**Computed formation energy and band gap of crystals of space group Cmcm**

The table below lists the formation energy and band gap of 8 crystals of space group Cmcm, calculated with rev-vdW-DF2 in VASP 6.6.1.

```
crystal	formation energy (eV/atom)	band gap (eV)
Sn3SO6	-1.457	2.467
Ge3SO6	-1.304	2.771
SnTe	-0.278	0.000
CoSbH3	0.192	0.000
BaCdTeO	-1.503	0.791
GeS	-0.358	0.420
B2SbP3	0.268	0.000
Ge2O3	-1.483	2.288
```

The formation energy ranges from -1.503 eV/atom for BaCdTeO to 0.268 eV/atom for B2SbP3. There is a general tendency for the band gap to fall as the formation energy rises, though not in every case. Compare Ge3SO6 and BaCdTeO: the formation energy is higher for Ge3SO6 (-1.304 eV/atom, against -1.503 eV/atom), but the band gap is larger (2.771 eV, against 0.791 eV).